## Band gaps in a set of crystals that contain sulfur

For 6 crystals that contain sulfur, the band gaps were calculated with r2SCAN, using Quantum ESPRESSO 7.5, and are listed in the table. Before these calculations, all structures were relaxed with HSE06+D3. The mean atomic mass is not a result of the calculations. It follows directly from the formula.

| crystal | structure | mean atomic mass (u) | band gap (eV) |
|---|---|---|---|
| WS2 | P6_3/mmc | 82.65 | 1.21 |
| SO2 | Aea2 | 21.35 | 3.17 |
| CSO | R3m | 20.02 | 5.35 |
| TiS3 | P2_1/m | 36.01 | 0.49 |
| SiS2 | CdI2 type | 30.74 | 1.70 |
| HfS2 | CdI2 type | 80.87 | 1.26 |

On the whole, the mean atomic mass and the band gap move in opposite directions: a higher mean atomic mass mostly goes with a smaller band gap. One exception is WS2. Its mean atomic mass of 82.65 u is higher than the 36.01 u of TiS3, but its band gap, 1.21 eV, is larger than that of TiS3, 0.49 eV. Of all entries, TiS3 shows the smallest band gap, 0.49 eV, while CSO shows the largest, 5.35 eV.